# Lattice parameter a and density of crystals of space group P6/mmm from calculation

The table lists the lattice parameter a and density of 7 crystals of space group P6/mmm, calculated with EAM in LAMMPS.

| crystal | a (Å) | density (g/cm³) |
|---|---|---|
| Cu2W | 4.255 | 12.601 |
| TaCu2 | 4.252 | 12.432 |
| Ag | 4.694 | 10.109 |
| Nb | 4.846 | 8.321 |
| Zr | 5.132 | 6.461 |
| ZrTi2 | 4.790 | 5.295 |
| AlNi | 4.911 | 5.218 |

The lattice parameter a mostly decreases as the density increases. Compared with TaCu2, Cu2W has a higher density (12.601 g/cm³ against 12.432 g/cm³) but a larger lattice parameter a (4.255 Å against 4.252 Å), contrary to the trend. Values of the lattice parameter a lie between 4.252 Å, for TaCu2, and 5.132 Å, for Zr.